**Films with (001) faces that contain germanium, with calculated mean nearest-neighbour distance and surface energy**

Here you will find 11 films with (001) faces that contain germanium, each with its mean nearest-neighbour distance and surface energy. None of these values are measured. They come from r2SCAN calculations run in the unnamed plane-wave code.

| crystal | crystal structure | film | mean nearest-neighbour distance (Å) | surface energy (J/m²) |
|---|---|---|---|---|
| GeO2(001) | rutile | 5.8 Å | 1.7875 | 1.3 |
| HfGeO4(001) | I4_1/a | 8.0 Å | 1.8274 | 1.2 |
| GeSnO4(001) | P2_1/c | 5.1 Å | 1.8537 | 1.5 |
| ThGeO4(001) | I4_1/a | 11.5 Å | 1.8636 | 1.1 |
| Ti2GeSnO8(001) | Immm | 9.8 Å | 1.8858 | 0.9 |
| NiPtSiGe(001) | P2_1 | 14.1 Å | 2.3396 | 1.2 |
| NiPdGe(001) | P4/nmm | 6.2 Å | 2.4726 | 1.2 |
| RhGe(001) | P2_13 | 9.7 Å | 2.4727 | 1.3 |
| TiSiGe(001) | P2/c | 9.0 Å | 2.5228 | 1.7 |
| YGe3(001) | Cmcm | 5.8 Å | 2.6039 | 1.1 |
| Ta2NbSi2Ge4(001) | C222 | 6.7 Å | 2.6235 | 2.0 |

Of the crystals listed, Ta2NbSi2Ge4(001) has the largest mean nearest-neighbour distance (2.6235 Å) and GeO2(001) the smallest (1.7875 Å). Within this set, there is no clear link between mean nearest-neighbour distance and surface energy.